# Films with (11-20) faces, calculated electron affinity and minimum direct gap

Below are electron affinity and minimum direct gap of 6 films with (11-20) faces. All values were calculated with WC in GPAW. The crystal structures were relaxed beforehand with LDA.

| crystal | crystal structure | film | electron affinity (eV) | minimum direct gap (eV) |
|---|---|---|---|---|
| ZnSiAsP(11-20) | R3m | 3.8 Å | 4.24 | 1.4 |
| Zn2AsBr(11-20) | R3m | 8.1 Å | 4.04 | 1.2 |
| B3SbAsP(11-20) | P3m1 | 3.4 Å | 3.93 | 1.4 |
| AlInAsP(11-20) | R3m | 4.1 Å | 3.61 | 2.1 |
| Si2Ge3Sn(11-20) | P3m1 | 6.0 Å, H-capped | 3.08 | 1.5 |
| Zn2TeSe(11-20) | P3m1 | 4.1 Å | 2.95 | 2.8 |

Zn2TeSe(11-20) has the largest minimum direct gap in the table, 2.8 eV, and Zn2AsBr(11-20) the smallest, 1.2 eV. The electron affinity and the minimum direct gap tend to move in opposite directions: a larger electron affinity mostly comes with a smaller minimum direct gap. Compare ZnSiAsP(11-20) and Zn2AsBr(11-20): the electron affinity is larger for ZnSiAsP(11-20) (4.24 eV, against 4.04 eV), but the minimum direct gap is larger (1.4 eV, against 1.2 eV).